**Calculated bulk modulus and mean nearest-neighbour distance of crystals of space group F-43m**

Calculations with MACE-MPA-0+D3(BJ) in MACE 0.3.16 were carried out for 16 crystals of space group F-43m, and the resulting bulk modulus and mean nearest-neighbour distance are tabulated below.

| crystal | bulk modulus (GPa) | mean nearest-neighbour distance (Å) |
|---|---|---|
| ZnTeO4 | 53.2 | 1.86 |
| ZnGa4CdO8 | 165.3 | 2.01 |
| SnSiO4 | 103.0 | 1.67 |
| Mg4TiSiO8 | 168.3 | 1.84 |
| ZnIn4CdO8 | 137.1 | 2.14 |
| SiGeO4 | 130.3 | 1.63 |
| ZnSO4 | 66.8 | 1.55 |
| CaY4CdSe8 | 47.0 | 2.75 |
| SrMgFeH6 | 66.5 | 1.77 |
| SrCaOsH6 | 62.8 | 1.93 |
| MgIn4CdO8 | 131.8 | 2.14 |
| Mg4SiSnO8 | 165.9 | 1.88 |
| Sc4ZnCdO8 | 156.1 | 2.08 |
| MgZnIn4O8 | 136.9 | 2.08 |
| ZnAl4CdO8 | 187.9 | 1.94 |
| CsRbMnF6 | 27.2 | 2.13 |

No clear relation between the mean nearest-neighbour distance and the bulk modulus can be seen in this table. If SrCaOsH6 is compared with ZnAl4CdO8, the values of mean nearest-neighbour distance, 1.93 Å and 1.94 Å, are seen to be close, while those of bulk modulus, 62.8 GPa and 187.9 GPa, are not.

Of the crystals listed, CaY4CdSe8 has the largest mean nearest-neighbour distance (2.75 Å), while ZnSO4 has the smallest mean nearest-neighbour distance (1.55 Å). If one element is taken down its group as in ZnAl4CdO8 1.94 Å, ZnGa4CdO8 2.01 Å, ZnIn4CdO8 2.14 Å, each step is accompanied by a rise in mean nearest-neighbour distance.